Calculated work function and density of states near the Fermi level are given for 11 films with (010) faces that contain silicon. The calculations were done with r2SCAN in GPAW. Relaxation of the structures was done beforehand, with PBEsol.

| crystal | crystal structure | film | work function (eV) | DOS within 0.2 eV of the Fermi level (states/eV per atom) |
|---|---|---|---|---|
| Ba3Al2Si2(010) | Immm | 10.0 Å | 2.8 | 0.629 |
| ZrTiSi2(010) | P2_1/m | 7.4 Å | 3.7 | 0.510 |
| HfTiSi2(010) | P2_1/m | 9.2 Å | 3.7 | 0.410 |
| ZrHfSi2(010) | Pmc2_1 | 5.2 Å | 4.0 | 0.921 |
| TiTaSi4(010) | P2/c | 8.6 Å | 4.2 | 0.576 |
| NiPdSi2(010) | Pmc2_1 | 11.7 Å | 4.3 | 0.441 |
| Ti2Si3Ge(010) | P2/c | 8.3 Å | 4.6 | 0.517 |
| HfTiSi4(010) | Amm2 | 5.4 Å | 4.6 | 0.777 |
| TaIrSi(010) | Pnma | 3.8 Å | 4.8 | 0.733 |
| VCo2NiSi2(010) | P2_1/m | 7.1 Å | 4.9 | 0.723 |
| SiC3N4(010) | – | 11 Å, Si at the surface | 5.4 | 0.189 |

Between density of states near the Fermi level and work function, no clear connection appears in this table. Of all entries, the work function of SiC3N4(010) is largest (5.4 eV). That of Ba3Al2Si2(010) is smallest (2.8 eV).